Using GPAW 26.7.0 at the GLLB-SC level, I obtained the effective hole mass, band gap and effective electron mass of 10 crystals of three elements, as listed below. Before these calculations, I relaxed the crystal structures with PBE. The mean atomic mass is not a result of my calculations. It follows directly from the formula.

```
crystal,hole mass (mₑ),band gap (eV),electron mass (mₑ),mean atomic mass (u)
Si3GeO8 (P2/m),1.47,5.95,0.50,24
Ca3Al2N4 (C2/c),0.92,5.08,0.37,26
Si3SnO8 (Cmmm),1.74,5.65,0.39,28
Si3Ge3N8 (Pm),1.47,4.92,0.36,30
Al2InN3 (Cm),0.75,2.88,0.24,35
ZrSiC2 (R3m),1.00,2.07,0.59,36
MgZn5O6 (P3m1),0.91,2.63,0.28,37
Zr3Ge3N8 (C2),1.15,3.39,0.63,43
Cd4SeS3 (P3m1),0.42,1.74,0.15,78
Pb2TeS (Pm),0.20,1.16,0.83,144
```

Among these crystals, the band gap of Si3GeO8 is largest, at 5.95 eV, while that of Pb2TeS is smallest, at 1.16 eV. The mean atomic mass and the band gap tend to move in opposite directions: where the mean atomic mass is higher, the band gap is mostly smaller.

Not every pair follows this. For Zr3Ge3N8 the mean atomic mass is 43 u and for ZrSiC2 it is 36 u, so Zr3Ge3N8 has the higher mean atomic mass, yet the band gap of Zr3Ge3N8, 3.39 eV, is larger than that of ZrSiC2, 2.07 eV. The 4 crystals that contain silicon have a mean band gap of 4.65 eV. For the others the mean is 2.81 eV.